I used CP2K 2026.2 with PBE to calculate the lattice parameter c and maximum zone-centre phonon frequency without LO shift for 7 crystals of space group R-3c. The table gives the values I obtained. The mean atomic mass follows from the formula of each crystal and was not obtained from the calculations.

```
crystal,c (Å),"max. phonon at Γ, no LO shift (cm⁻¹)",mean atomic mass (u)
Cs6I4O,18.7932,215,120.10
Ga2S3,16.8512,346,47.13
YAlS3,15.2908,380,42.41
LiBiO3,14.4765,574,52.78
LuYO3,14.4158,635,62.37
YGaO3,13.0739,676,41.33
AlInO3,13.0270,680,37.96
```

Sorting by maximum zone-centre phonon frequency without LO shift gave me the same ranking as sorting by lattice parameter c, only turned upside down, with no exceptions. Of all the crystals in the table, AlInO3 has the highest maximum zone-centre phonon frequency without LO shift (680 cm⁻¹) and Cs6I4O the lowest (215 cm⁻¹).